### Crystals that contain aluminium: Fermi velocity, volume per atom and density

Calculated values of Fermi velocity, volume per atom and density are tabulated for 6 crystals that contain aluminium. The method is AM05+SOC and the program VASP. The mean atomic mass column is obtained from the formula, not from the calculations.

```
crystal  structure  mean Fermi velocity (×10⁵ m/s)  volume per atom (Å³)  density (g/cm³)  mean atomic mass (u)
AlIr     CsCl type                            4.19                 13.33             13.7                109.60
AlPt     CsCl type                            9.45                 14.26             12.9                111.03
Al2PtW      P4/mmm                            6.02                 14.41             12.5                108.22
Al2PtRu     P4/mmm                            7.32                 13.47             10.8                 87.53
Al2PtMo     P4/mmm                            3.48                 14.39             10.0                 86.25
AlNi     CsCl type                            7.31                 11.73              6.1                 42.84
```

The highest density belongs to AlIr (13.7 g/cm³) and the lowest to AlNi (6.1 g/cm³). On the whole, the density is higher where the mean atomic mass is higher. The tendency does not hold for AlPt and AlIr. Although AlPt has the higher mean atomic mass of the two (111.03 u, 109.60 u), its density of 12.9 g/cm³ is lower than the 13.7 g/cm³ of AlIr. The heavier atoms of AlPt would by themselves raise its density, but each occupies 14.26 Å³ against 13.33 Å³ in AlIr, and this makes AlPt the less dense crystal.